Computed electron affinity, band gap and ionisation energy for films with (110) faces

The electron affinity, band gap and ionisation energy shown here for 13 films with (110) faces come from HSE06 calculations run in the unnamed code. Before these calculations, all structures had been relaxed with PBEsol.

\begin{tabular}{lrrrrr}
\hline
crystal & crystal structure & film & electron affinity (eV) & band gap (eV) & ionisation energy (eV) \\
\hline
GaAlN2(110) & – & 8 Å, Al at the surface & 2.67 & 2.15 & 4.82 \\
PbS(110) & rock salt & 18.8 Å & 3.92 & 0.56 & 4.48 \\
TiO2(110) & I4\_1/amd & 9.3 Å & 3.91 & 3.80 & 7.71 \\
HfO2(110) & – & 11 Å, O at the surface & 1.41 & 5.20 & 6.61 \\
Ti2Ni2SiGe(110) & – & 8 Å, Si at the surface & 3.71 & 0.43 & 4.14 \\
YNiBi(110) & half-Heusler & 9.0 Å & 3.20 & 0.31 & 3.52 \\
Cu4SeO(110) & P-43m & 9.9 Å & 5.19 & 0.68 & 5.87 \\
CuCl(110) & zinc blende & 5.6 Å & 3.48 & 3.00 & 6.48 \\
InAs(110) & – & 11 Å, As at the surface & 3.95 & 1.29 & 5.24 \\
BaSrBiCl(110) & P4/mmm & 13.2 Å & 2.75 & 0.84 & 3.58 \\
AlP(110) & zinc blende & 5.8 Å & 5.06 & 1.01 & 6.07 \\
GaP(110) & zinc blende & 15.4 Å & 4.03 & 1.75 & 5.78 \\
In2PN(110) & Pmc2\_1 & 16.6 Å & 4.59 & 1.03 & 5.63 \\
\hline
\end{tabular}

The ionisation energy and the band gap mostly move together, so a higher ionisation energy usually means a larger band gap. Cu4SeO(110) and GaAlN2(110) go against the trend. With 5.87 eV against 4.82 eV, Cu4SeO(110) has the higher ionisation energy, yet its band gap of 0.68 eV is smaller than the 2.15 eV of GaAlN2(110). The same happens with PbS(110) and BaSrBiCl(110): PbS(110) has the higher ionisation energy, 4.48 eV versus 3.58 eV, while its band gap is smaller, 0.56 eV versus 0.84 eV.